Crystals of space group Cm: minimum direct gaps

The table below lists the minimum direct gaps of 14 crystals of space group Cm, as calculated with PBEsol in SIESTA. The structures on which these results rest had been relaxed with PBE beforehand. The mean atomic mass in the table is not a result of the calculations. It follows directly from the chemical formula.

| crystal | minimum direct gap (eV) | mean atomic mass (u) |
|---|---|---|
| Al2GaIn2P5 | 1.51 | 51 |
| AlGa5P6 | 1.62 | 47 |
| HfSnC2 | 1.86 | 80 |
| Sc2SiGeO7 | 4.42 | 28 |
| In2SiGeO7 | 2.06 | 40 |
| ScAlGaInO6 | 2.60 | 35 |
| La4S5O | 2.29 | 73 |
| Ga2SiGeO7 | 2.29 | 32 |
| Al3BiO6 | 1.59 | 39 |
| Al2SiGeO7 | 3.27 | 24 |
| Sc3InO6 | 3.40 | 35 |
| Ga3InO6 | 1.17 | 42 |
| Zn2Cd3Se3S2 | 0.89 | 77 |
| Ge2TeS | 0.69 | 76 |

Among these crystals, Sc2SiGeO7 has the largest minimum direct gap and Ge2TeS the smallest. On the whole, crystals with a larger minimum direct gap have a lower mean atomic mass. The tendency does not hold in every case. Compare La4S5O and Al3BiO6: the former has the larger minimum direct gap (2.29 eV against 1.59 eV), but its mean atomic mass is higher (73 u against 39 u). The minimum direct gap decreases steadily along Al2SiGeO7 3.27 eV, Ga2SiGeO7 2.29 eV, In2SiGeO7 2.06 eV, where one element is replaced by the next one down its group. The 3 crystals that contain scandium have a mean minimum direct gap of 3.47 eV, the others one of 1.75 eV.